For 9 crystals of three elements, the table gives the band gaps that PBE+D3(BJ) calculations in GPAW 26.7.0 yield. The crystal structures come from an earlier relaxation with PBE. Unlike the other columns, the mean atomic mass comes from the formula alone, not from the calculations.

```
crystal          mean atomic mass (u)  band gap (eV)
GaInO3 (R-3)                    46.51           1.47
Ga3In2P5 (Imm2)                 59.37           0.92
Ga2AsP (Pmn2_1)                 61.34           0.80
AlGa3Se6 (Cm)                   71.00           0.72
ZnSiN2 (R3m)                    30.37           0.62
AlGaSe3 (R-3)                   66.72           0.00
In2PN (P3m1)                    68.66           0.00
GePb2C (P3m1)                  124.76           0.00
GaIn2Bi3 (P3m1)                154.38           0.00
```

Crystals with a higher mean atomic mass mostly have a smaller band gap. Compare Ga3In2P5 with ZnSiN2: the mean atomic mass is 59.37 u for Ga3In2P5 and 30.37 u for ZnSiN2, while the band gap is 0.92 eV and 0.62 eV. So the crystal with the higher mean atomic mass here has the larger band gap.